Calculated values (r2SCAN, VASP) of the defect formation energy and maximum shift of a host atom are listed for 8 point defects in crystals that contain gallium.

| crystal | crystal structure | defect | defect formation energy (eV) | max. shift of a host atom (Å) |
|---|---|---|---|---|
| MgZnAl2Ga2O8 | Imm2 | Mg-on-Ga antisite, cell of 28 atoms | 0.6 | 0.07 |
| Ga7SbAs5P | R3m | P-on-As antisite (site 3 of 5), cell of 42 atoms | 0.0 | 0.07 |
| AlGaAsN | P3m1 | Al-on-Ga antisite, cell of 36 atoms | -1.3 | 0.09 |
| Al4Ga2As3P3 | Pm | Al vacancy (site 2 of 4), cell of 23 atoms | 4.5 | 0.16 |
| Ga5InSbAs5 | P3m1 | As-on-Ga antisite (site 5 of 5), cell of 36 atoms | 2.1 | 0.16 |
| AgGaS2 | I-42d | Ag-on-Ga antisite, cell of 32 atoms | 3.3 | 0.16 |
| InGaZnO4 | R3m | Ag interstitial, cell of 29 atoms | 5.1 | 0.17 |
| Sc3Al3Ga2P8 | Cmm2 | Ga-on-P antisite (next to 2 Al, 1 Ga and 1 Sc), cell of 32 atoms | 2.9 | 0.44 |

In most cases, the crystal with the larger maximum shift of a host atom also has the higher defect formation energy. This does not hold for the Ga-on-P antisite in Sc3Al3Ga2P8 and the Al vacancy in Al4Ga2As3P3. The maximum shift of a host atom of the Ga-on-P antisite in Sc3Al3Ga2P8, 0.44 Å, exceeds the 0.16 Å of the Al vacancy in Al4Ga2As3P3, but the defect formation energy of the Ga-on-P antisite in Sc3Al3Ga2P8 is lower: 2.9 eV against 4.5 eV.

The defects are neutral, and their energies are for atoms exchanged with the pure elements.